Each row holds one of 8 films with (100) faces that contain phosphorus. The columns give the surface energy and mean nearest-neighbour distance, calculated with PET-OMAD-S in UPET 0.3.1.

```
crystal        crystal structure    film  surface energy (J/m²)  mean nearest-neighbour distance (Å)
Ga3In2P5(100)               Imm2   4.0 Å                  0.649                                 2.34
Al3B2P5(100)                Imm2   3.6 Å                  0.850                                 2.05
Ga2InP3(100)               I-4m2   3.9 Å                  0.664                                 2.32
In3As2P(100)                Imm2   8.5 Å                  0.568                                 2.56
Al2BP3(100)                I-4m2   7.2 Å                  1.009                                 2.15
AlGa4P5(100)                 I-4  17.4 Å                  1.254                                 2.36
In3SbAsP(100)               Imm2  10.9 Å                  0.500                                 2.62
In2PBr(100)               Pmn2_1   6.2 Å                  0.345                                 2.69
```

The mean nearest-neighbour distance and the surface energy tend to move in opposite directions. Where the mean nearest-neighbour distance is larger, the surface energy is mostly lower. AlGa4P5(100) and Al3B2P5(100) form an exception. The mean nearest-neighbour distance of AlGa4P5(100) is 2.36 Å, against 2.05 Å for Al3B2P5(100). The surface energy of AlGa4P5(100) is 1.254 J/m², which is higher than the 0.850 J/m² of Al3B2P5(100). The mean nearest-neighbour distance ranges from 2.05 Å for Al3B2P5(100) to 2.69 Å for In2PBr(100).